Effective hole mass and minimum direct gap calculated for crystals of space group Cmc2_1

The following table gives the effective hole mass and minimum direct gap of 14 crystals of space group Cmc2_1, as calculated in VASP with PBEsol.

| crystal | hole mass (mₑ) | minimum direct gap (eV) |
|---|---|---|
| Cs2Te3 | 0.558 | 0.511 |
| Sr2ZnAsP | 0.277 | 0.527 |
| Ag5PS4 | 0.715 | 0.735 |
| BaCa2P2 | 0.518 | 0.916 |
| TiSi2C3 | 1.342 | 0.998 |
| Ba2YInSe5 | 0.436 | 1.060 |
| In4CO4 | 0.513 | 1.101 |
| Sr2YInSe5 | 0.519 | 1.262 |
| Ca2YInSe5 | 0.715 | 1.327 |
| Na2S3 | 1.396 | 1.353 |
| Cu2SiO3 | 1.759 | 1.500 |
| BaSrSnO4 | 2.024 | 2.878 |
| La2ZrTiO7 | 4.610 | 3.143 |
| Li2SiO3 | 2.359 | 5.464 |

At the upper end of the effective hole mass values is La2ZrTiO7, with 4.610 mₑ. At the lower end is Sr2ZnAsP, with 0.277 mₑ. In most cases, a larger effective hole mass goes together with a larger minimum direct gap. Compare Cs2Te3 and Ba2YInSe5: the effective hole mass is larger for Cs2Te3 (0.558 mₑ as opposed to 0.436 mₑ), yet the minimum direct gap of Cs2Te3 is smaller, at 0.511 eV against 1.060 eV.